### A table of crystals that contain silicon with Young's modulus, elastic constant C12 and Debye temperature

The table below has 12 crystals that contain silicon in it. The columns are Young's modulus, elastic constant C12 and Debye temperature. None of it is measured. It all comes from HISS runs in the unnamed plane-wave code.

| crystal | Young's modulus (GPa) | C12 (GPa) | elastic Debye temperature (K) |
|---|---|---|---|
| BaMgSi3 (I-4m2) | 35.58 | 39.8 | 223.4 |
| MgAg2SiSe4 (I-42m) | 46.64 | 47.6 | 216.0 |
| MgCu2SiSe4 (I-42m) | 71.28 | 56.2 | 286.3 |
| Cd2Si (antifluorite) | 73.81 | 47.6 | 250.0 |
| Zn2Si (antifluorite) | 101.47 | 62.9 | 355.6 |
| Ca6SiGeO2 (P4/mmm) | 134.28 | 27.1 | 524.4 |
| NiSi2 (fluorite) | 159.77 | 157.2 | 493.7 |
| ZrTa2SiC4 (P3m1) | 189.30 | 148.6 | 413.2 |
| HfTa2SiC4 (P3m1) | 203.91 | 151.0 | 397.7 |
| Ti2SiGeO8 (I-4m2) | 243.42 | 178.3 | 694.7 |
| SiGeSn2O8 (I-4m2) | 246.99 | 110.5 | 594.3 |
| CaSiO3 (cubic perovskite) | 438.30 | 181.3 | 1024.9 |

Put the Young's modulus next to the Debye temperature. Mostly, when one goes up, so does the other. The trend isn't perfect. Compare HfTa2SiC4 with Ca6SiGeO2. Young's modulus: 203.91 GPa and 134.28 GPa. Debye temperature: 397.7 K and 524.4 K. So HfTa2SiC4 has the higher Young's modulus, but its Debye temperature is lower. The Debye temperature runs from 216.0 K for MgAg2SiSe4 up to 1024.9 K for CaSiO3.